### Table of maximum gap near the Fermi level and maximum atomic spin moment for point defects in crystals that contain silicon

The table lists the maximum gap near the Fermi level and maximum atomic spin moment of 11 point defects in crystals that contain silicon. I calculated all values with HSEsol in the unnamed code. The crystal structures used here had been relaxed beforehand with PBEsol.

```
crystal	crystal structure	defect	max. gap near the Fermi level (eV)	max. spin moment of an atom (μB)
K2SiF6	Fm-3m	F vacancy, cell of 35 atoms	5.779	0.094
Si3CO8	C2	Al-doped, cell of 48 atoms	6.907	0.255
Li4Cd2SiGeO8	Pm	Li vacancy (site 1 of 2), cell of 31 atoms	3.690	0.382
Mg4Si2GeSnN8	P1	Mg vacancy (site 2 of 4), cell of 31 atoms	2.406	0.463
LuScSi2O7	C2	Al-doped, cell of 44 atoms	5.393	0.478
ThHfSi2O8	I-4m2	N-doped, cell of 36 atoms	4.342	0.501
Mg2SiO4	P-3m1	N-doped, cell of 42 atoms	2.948	0.533
SiO2	rutile	12.5% N, +1% biaxial strain in the (001) plane	3.517	0.609
SiGe5N8	Cc	Ge vacancy (site 3 of 5), cell of 27 atoms	1.748	0.674
SiGeSn2O8	P2/m	Sn vacancy, cell of 47 atoms	1.687	0.702
TiNi4SiO8	F-43m	Bi-doped, cell of 28 atoms	2.740	1.698
```

Where the maximum gap near the Fermi level is larger, the maximum atomic spin moment is mostly smaller. SiO2 with 12.5% N does not follow this: its maximum gap near the Fermi level is larger than that of the Mg vacancy in Mg4Si2GeSnN8 (3.517 eV against 2.406 eV), yet its maximum atomic spin moment is larger (0.609 μB against 0.463 μB). The maximum atomic spin moment is largest for Bi-doped TiNi4SiO8 (1.698 μB) and smallest for the F vacancy in K2SiF6 (0.094 μB).